Surface energy and work function across films that contain carbon

The table lists surface energy and work function for 18 films that contain carbon, calculated with PBE in VASP 6.6.1.

<table>
<tr><th>crystal</th><th>crystal structure</th><th>film</th><th>surface energy (J/m²)</th><th>work function (eV)</th></tr>
<tr><td>SiGe2C(11-20)</td><td>P3m1</td><td>9.0 Å</td><td>0.578</td><td>4.6</td></tr>
<tr><td>Si3C(11-20)</td><td>R3m</td><td>5.1 Å</td><td>1.019</td><td>5.0</td></tr>
<tr><td>TaWCO(11-20)</td><td>P3m1</td><td>7.6 Å</td><td>1.070</td><td>4.2</td></tr>
<tr><td>Y2C(11-20)</td><td>R-3m</td><td>9.0 Å</td><td>1.288</td><td>2.7</td></tr>
<tr><td>TaSi2SnC2(11-20)</td><td>P3m1</td><td>4.7 Å</td><td>1.603</td><td>4.6</td></tr>
<tr><td>WSiC2(10-10)</td><td>P6_3mc</td><td>5.4 Å</td><td>1.710</td><td>4.7</td></tr>
<tr><td>ZrTiCS(11-20)</td><td>R3m</td><td>5.0 Å</td><td>1.917</td><td>3.6</td></tr>
<tr><td>MoC(10-10)</td><td>NiAs type</td><td>12.6 Å</td><td>2.119</td><td>4.4</td></tr>
<tr><td>Hf4CN(010)</td><td>Cmmm</td><td>7.6 Å</td><td>2.125</td><td>3.4</td></tr>
<tr><td>Zr6CN5(100)</td><td>C2/m</td><td>14.7 Å</td><td>2.446</td><td>2.6</td></tr>
<tr><td>TaMoCN(11-20)</td><td>P3m1</td><td>8.8 Å</td><td>2.469</td><td>3.9</td></tr>
<tr><td>TiTaAlC(11-20)</td><td>R3m</td><td>6.1 Å</td><td>2.514</td><td>3.5</td></tr>
<tr><td>Re2C(10-10)</td><td>P6_3/mmc</td><td>5.0 Å</td><td>3.040</td><td>4.7</td></tr>
<tr><td>V2AlC(10-10)</td><td>P6_3/mmc</td><td>10.1 Å</td><td>3.041</td><td>3.9</td></tr>
<tr><td>NbWCN(11-20)</td><td>P3m1</td><td>4.4 Å</td><td>3.186</td><td>4.1</td></tr>
<tr><td>Ta4NbC5(100)</td><td>C2/m</td><td>9.1 Å</td><td>3.264</td><td>4.2</td></tr>
<tr><td>Hf2TiWC4(010)</td><td>C2/m</td><td>4.8 Å</td><td>3.315</td><td>3.8</td></tr>
<tr><td>TiTa2C3(10-10)</td><td>P-3m1</td><td>5.4 Å</td><td>3.732</td><td>4.5</td></tr>
</table>

The table gives no clear connection between work function and surface energy. Averaged over the 4 crystals that contain silicon, surface energy is 1.228 J/m². Over the remaining crystals it is 2.538 J/m². TiTa2C3(10-10) has the highest surface energy, 3.732 J/m². SiGe2C(11-20) has the lowest, 0.578 J/m².